Crystals of space group I-4: density and lattice parameter a

The following data cover 13 crystals of space group I-4. Their density and lattice parameter a were calculated with optB86b-vdW, using VASP. The column of mean atomic mass follows directly from each formula rather than from the calculations.

```
crystal      density (g/cm³)  mean atomic mass (u)   a (Å)
Be2SiSnP4                3.3                    36  5.2649
LiAgB2S4                 3.6                    33  5.4228
BAsO4                    3.6                    25  4.4785
MgSi2GeN4                3.8                    26  4.8589
Cu2ZnSnS4                4.6                    55  5.4286
LiAgB2O4                 4.8                    25  4.5160
Si2GeSnN4                4.9                    38  5.2247
LaYV2O8                  5.0                    38  5.1173
LiAgB2Se4                5.1                    57  5.7375
Al2GaInN4                5.1                    37  4.5858
AlGaInBiSb4              5.5                   113  6.4295
LiAgB2Te4                5.7                    81  6.1252
ZrHfV4H8                 7.0                    34  5.4015
```

Where the lattice parameter a is larger, the mean atomic mass is generally higher too. One departure from the tendency involves LiAgB2S4 and LaYV2O8. Although LiAgB2S4 has the larger lattice parameter a of the two, at 5.4228 Å against 5.1173 Å, its mean atomic mass of 33 u is lower than the 38 u of LaYV2O8. ZrHfV4H8 and Si2GeSnN4 likewise break the trend. The lattice parameter a of ZrHfV4H8 is larger, at 5.4015 Å compared with 5.2247 Å, whereas its mean atomic mass is lower: 34 u against 38 u for Si2GeSnN4.